For 8 crystals with the rutile structure, the lattice parameter c and volume per atom were computed with r2SCAN using VASP 6.6.1, and the results are given in the table.

\begin{tabular}{lrr}
\hline
crystal & c (Å) & volume per atom (Å³) \\
\hline
SrBr2 & 4.670 & 39.36 \\
CaGe2 & 6.117 & 32.72 \\
PbS2 & 3.961 & 26.65 \\
Si2N & 2.895 & 22.21 \\
SiSe2 & 3.505 & 22.02 \\
MoSe2 & 3.395 & 21.48 \\
MoS2 & 3.251 & 18.49 \\
MoO2 & 3.195 & 11.46 \\
\hline
\end{tabular}

The largest volume per atom belongs to SrBr2 (39.36 Å³), the smallest to MoO2 (11.46 Å³). There is a general tendency for the volume per atom to be larger when the lattice parameter c is larger.

Compared with Si2N, MoSe2 has a larger lattice parameter c (3.395 Å versus 2.895 Å) but a smaller volume per atom (21.48 Å³ versus 22.21 Å³), contrary to the general pattern. A mean volume per atom of 17.14 Å³ is found for the 3 crystals that contain molybdenum, against 28.59 Å³ for all others in the table. For the series MoO2 11.46 Å³, MoS2 18.49 Å³, MoSe2 21.48 Å³, whose members differ only in one element taken from successive periods of the same group, the volume per atom increases at every step.